### Calculated band gaps of crystals of space group P6_3/m

We consider 6 crystals of space group P6_3/m. Their band gaps were calculated at the PW91 level with GPAW and are listed in the table. The calculations start from structures that had been relaxed with PBEsol. The mean atomic mass in the table is not a result of the calculations but follows directly from the formula.

```
crystal  band gap (eV)  mean atomic mass (u)
Sn3As4            0.00                  93.7
Sn3P4             0.00                  68.6
Sr3GaN3           0.65                  53.5
Sr3FeN3           0.00                  51.5
Ge3N4             2.19                  39.1
Si3N4             4.32                  20.0
```

A higher mean atomic mass is mostly accompanied by a smaller band gap in this set, though not in every case. An example that departs from the trend is Sr3GaN3. Its mean atomic mass of 53.5 u lies above the 51.5 u of Sr3FeN3, yet its band gap is larger: 0.65 eV against 0.00 eV.